Here are 10 crystals that contain oxygen with their maximum atomic spin moment and band gap. The values come from PBEsol0 calculations run in VASP. Before these calculations, the structures had been relaxed with r2SCAN, which is another method. The mean atomic mass doesn't come out of the calculations at all. It is fixed by the formula.

```
crystal,structure,max. spin moment of an atom (μB),mean atomic mass (u),band gap (eV)
MnSO4,Cmcm,4.616,25,5.7
Mn2SeSO8,Amm2,4.603,29,4.2
MnSeO4,Cmcm,4.589,33,3.4
AlFeBi2O6,R3,4.191,60,3.9
Mg3FeSi2O8,Pmc2_1,3.690,22,4.3
CrO,P4_2/mmc,3.515,34,3.9
ZrNiO3,R-3,1.721,40,5.3
TiNiO3,R-3,1.703,31,4.7
GeNi2O4,spinel,1.700,36,4.4
Na4CuO3,Cc,0.589,25,3.1
```

In this set, knowing the maximum atomic spin moment doesn't tell you much about the mean atomic mass.